## Point defects in crystals that contain oxygen: density of states near the Fermi level and defect formation energy

Below you'll find 14 point defects in crystals that contain oxygen with their density of states near the Fermi level and defect formation energy. These are calculated values. The method was r2SCAN, run in VASP.

| crystal | crystal structure | defect | DOS within 0.4 eV of the Fermi level (states/eV per atom) | defect formation energy (eV) |
|---|---|---|---|---|
| Hf9Re4O3 | P6_3/mmc | Hf-on-Re antisite (next to 6 Hf and 6 Re), cell of 32 atoms | 0.5 | 0.38 |
| Ba3HfNb2O9 | P4/mmm | O vacancy (site 4 of 4), cell of 29 atoms | 0.3 | 7.11 |
| HfTiW2O8 | Cmm2 | H interstitial, cell of 25 atoms | 0.3 | 1.08 |
| ScMnAsO | P4/nmm | O vacancy, cell of 31 atoms | 0.5 | 5.58 |
| Ti2NbWO8 | Pm | O vacancy (site 3 of 8), cell of 23 atoms | 0.4 | 5.97 |
| AgO | P4_2/mmc | H interstitial, cell of 33 atoms | 0.5 | 2.04 |
| AlSi2O6 | C222 | Al-on-Si antisite, cell of 36 atoms | 0.6 | 2.85 |
| TaWO4 | P-42_1m | Ta vacancy, cell of 23 atoms | 0.3 | 3.41 |
| BaSrTa2O6 | P4/mmm | O vacancy (site 2 of 3), cell of 29 atoms | 0.3 | 6.73 |
| ZnCuO2 | P3m1 | O vacancy (site 1 of 6), cell of 47 atoms | 0.6 | 1.79 |
| TiIr2WO8 | Immm | O vacancy (next to 1 Ir, 1 Ti and 1 W), cell of 23 atoms | 0.1 | 3.82 |
| SrW4O12 | Im-3m | W vacancy, cell of 33 atoms | 0.3 | 13.27 |
| Ba2TiNbO6 | P4/mmm | H interstitial, cell of 31 atoms | 0.2 | 1.59 |
| WSnO4 | I4_1md | W vacancy, cell of 23 atoms | 0.2 | 0.82 |

The defect formation energy ranges from 0.38 eV for the Hf-on-Re antisite in Hf9Re4O3 to 13.27 eV for the W vacancy in SrW4O12. I see no clear relation between defect formation energy and density of states near the Fermi level in this table.

The defects carry no charge. Their energies count atoms as exchanged with the pure elements.